Below are the calculated transverse speed of sound, bulk modulus, maximum zone-centre phonon frequency without LO shift and elastic constant C13 of 9 crystals that contain lead. All values were obtained with PET-OMAD-S in UPET.

```
crystal            transverse speed of sound (km/s)  bulk modulus (GPa)  max. phonon at Γ, no LO shift (cm⁻¹)  C13 (GPa)
SiPb3 (P-4m2)                                 1.184               35.20                                262.55      30.87
CdPb2Te3 (P-3m1)                              1.449               43.24                                115.10      35.26
GeSn2Pb (P3m1)                                1.480               40.31                                197.96      26.70
SnPbTeSe (R3m)                                1.505               45.12                                119.95      42.99
GaPt6Pb (P4/mmm)                              1.651              193.79                                186.43     162.10
ZnPb2Te2S (P-3m1)                             1.654               51.08                                220.04      36.51
SnPb6S7 (R-3)                                 1.853               53.33                                205.65      45.05
Nb2PbO6 (P-31m)                               2.471               93.61                                696.52      54.22
PbAs2O6 (P-31m)                               2.905              117.18                                705.89      63.10
```

PbAs2O6 shows the highest transverse speed of sound, 2.905 km/s, while SiPb3 shows the lowest transverse speed of sound, 1.184 km/s. Where the bulk modulus is higher, the transverse speed of sound is usually higher as well. The tendency does not hold for GaPt6Pb and SnPb6S7. The bulk modulus of GaPt6Pb is higher, 193.79 GPa against 53.33 GPa, but its transverse speed of sound, 1.651 km/s, is lower than that of SnPb6S7, 1.853 km/s.